## Table of gap between filled and empty levels and defect formation energy for point defects in crystals that contain indium

I calculated the gap between filled and empty levels and defect formation energy of 8 point defects in crystals that contain indium with PBEsol, using GPAW 26.7.0, and the table lists the results.

```
crystal     crystal structure                                                     defect  gap between filled and empty levels (eV)  defect formation energy (eV)
AlGaIn2As4               Pmm2                        Al-on-Ga antisite, cell of 32 atoms                                     0.304                         -0.26
In4AsP3                  Amm2                         P-on-As antisite, cell of 32 atoms                                     0.316                         -0.07
GaInSe2                     –                 In-on-Ga antisite, sheet, cell of 48 atoms                                     1.658                          0.13
GaInTe2                     –  In-on-Te antisite (next to 3 Ga), sheet, cell of 36 atoms                                     0.000                          2.05
AlInP2                  P-4m2                         P-on-In antisite, cell of 32 atoms                                     0.185                          2.17
Ga3In4As7                 R3m                 In vacancy (site 3 of 4), cell of 41 atoms                                     0.000                          2.84
In5SbP4                   I-4                 In vacancy (next to 4 P), cell of 29 atoms                                     0.000                          4.09
ScInN2                   R-3m                               Sc vacancy, cell of 27 atoms                                     0.000                          9.03
```

On the whole, the gap between filled and empty levels is smaller where the defect formation energy is higher. The tendency does not hold for the In-on-Ga antisite in GaInSe2 and the Al-on-Ga antisite in AlGaIn2As4: with 0.13 eV the defect formation energy of the In-on-Ga antisite in GaInSe2 is higher than the -0.26 eV of the Al-on-Ga antisite in AlGaIn2As4, while the gap between filled and empty levels of the In-on-Ga antisite in GaInSe2, 1.658 eV, is larger than that of the Al-on-Ga antisite in AlGaIn2As4, 0.304 eV. I treat the defects as neutral and take their energies for atoms exchanged with the pure elements.